## Crystals of three elements: minimum direct gap and mean nearest-neighbour distance

The minimum direct gap and mean nearest-neighbour distance of 8 crystals of three elements were computed at the r2SCAN0 level with the unnamed plane-wave code. The table below collects the results. Unlike the other columns, the mean atomic mass was obtained from the formula alone.

```
crystal   structure  minimum direct gap (eV)  mean atomic mass (u)  mean nearest-neighbour distance (Å)
TiSnO4       I4_1md                     4.62                  38.4                                 1.96
HfSiO4     I4_1/amd                     8.90                  45.1                                 1.70
HfSnO4       I4_1md                     5.47                  60.2                                 2.05
Cs2Ge2O3       R-3m                     2.79                  65.6                                 2.23
Cs2Sn2O3       R-3m                     2.48                  78.7                                 2.37
Cs2Pb2O3       R-3m                     2.88                 104.0                                 2.45
GeSn4Te5       R-3m                     0.76                 118.5                                 3.12
GePb4Te5       R-3m                     1.73                 153.9                                 3.18
```

A larger minimum direct gap generally went together with a smaller mean nearest-neighbour distance. HfSnO4 and TiSnO4 did not follow this tendency. HfSnO4 had the larger minimum direct gap of the two (5.47 eV against 4.62 eV), but its mean nearest-neighbour distance of 2.05 Å was larger than the 1.96 Å of TiSnO4.

The calculated minimum direct gap was largest for HfSiO4 (8.90 eV) and smallest for GeSn4Te5 (0.76 eV). Of the entries, 3 contain germanium. Their mean minimum direct gap was 1.76 eV, compared with 4.87 eV for the others.